For 7 crystals that contain palladium, volume per atom and density were calculated with the unnamed plane-wave code at the PBEsol level, and the results are collected below. Unlike the other columns, the mean atomic mass comes from the formula and not from the calculations.

```
crystal            volume per atom (Å³)  mean atomic mass (u)  density (g/cm³)
Cu2PdH2 (I4/mmm)                   8.61                    47              9.1
Ni7PdSi4Ge4 (Pm)                  12.83                    58              7.4
MnFeCoNi6Pd3 (Pm)                 11.84                    70              9.8
Pd4SiGe3 (Pm)                     15.51                    84              9.0
Al2Pd9Ge (P4/mmm)                 14.33                    90             10.5
Y2AlGaPd8 (Cmmm)                  17.02                    94              9.2
LaPdPt4 (Cmmm)                    18.22                   171             15.6
```

Looking across the table, mean atomic mass and volume per atom tend to rise together, although the trend is not strict. The trend does not hold for MnFeCoNi6Pd3 and Ni7PdSi4Ge4. Although MnFeCoNi6Pd3 has the higher mean atomic mass (70 u against 58 u), its volume per atom is smaller: 11.84 Å³ against 12.83 Å³.